**Calculated mean nearest-neighbour distance and density of crystals that contain tungsten**

The table below lists the calculated mean nearest-neighbour distance and density of 15 crystals that contain tungsten, obtained with PBE in VASP. The mean atomic mass is not a calculated result: it follows directly from the formula.

| crystal | structure | mean atomic mass (u) | mean nearest-neighbour distance (Å) | density (g/cm³) |
|---|---|---|---|---|
| RuWO5 | I4mm | 52 | 1.87 | 5.0 |
| WSeO6 | P4mm | 45 | 1.73 | 5.3 |
| Li2WO4 | spinel | 37 | 1.91 | 5.6 |
| TiTaAl9W | Fmm2 | 55 | 2.70 | 5.8 |
| ZrW3O8 | P-4m2 | 64 | 2.01 | 8.8 |
| W2MoSi5Ge | P1 | 75 | 2.57 | 9.0 |
| WP2 | Cmc2_1 | 82 | 2.28 | 9.1 |
| AlWN2 | P6_3/mmc | 60 | 2.08 | 10.4 |
| CrW3B8 | P3m1 | 57 | 1.92 | 10.7 |
| NbW4MoC6 | P-6m2 | 83 | 2.20 | 12.9 |
| CoPtW2P2 | Pmn2_1 | 114 | 2.25 | 14.0 |
| Ta2W3MoN6 | Amm2 | 91 | 2.20 | 14.4 |
| TiTa2W3 | P2/m | 160 | 2.77 | 15.9 |
| TaWN | P3m1 | 126 | 2.15 | 16.1 |
| W7Mo | C2/m | 173 | 2.75 | 17.8 |

The mean nearest-neighbour distance ranges from 1.73 Å for WSeO6 up to 2.77 Å for TiTa2W3. As a rule, though not without exceptions, a larger mean nearest-neighbour distance goes together with a higher mean atomic mass in this table. Compare TiTaAl9W with TaWN. With 2.70 Å against 2.15 Å, TiTaAl9W has the larger mean nearest-neighbour distance, and still its mean atomic mass is lower: 55 u against 126 u. Calculations of this kind do not show whether all of these crystals can be made, and some of them exist only on paper.